# Crystals of space group Pmm2 that contain hydrogen: lattice parameter a and lattice parameter b

For 9 crystals of space group Pmm2 that contain hydrogen, lattice parameter a and lattice parameter b were calculated with PBE using VASP 6.6.1. The results are listed below.

```
crystal    a (Å)  b (Å)
BaTiTe2H2   3.84  4.201
Li2AsH2Cl   3.73  4.346
BaTiH2Se2   3.71  3.887
BaTiH2S2    3.62  3.684
ZrSnH2      3.32  3.364
ZrGeH2      3.24  3.506
ZrHfH2      3.21  3.218
ZrTiH2      3.09  3.113
ZrHClO      3.09  3.326
```

The 5 entries that contain zirconium have an average lattice parameter a of 3.19 Å, compared with 3.73 Å for all other entries. The table shows a tendency for lattice parameter b to be larger where lattice parameter a is larger. Compare BaTiTe2H2 and Li2AsH2Cl: BaTiTe2H2 has the larger lattice parameter a (3.84 Å, 3.73 Å), yet its lattice parameter b of 4.201 Å is smaller than that of Li2AsH2Cl, 4.346 Å.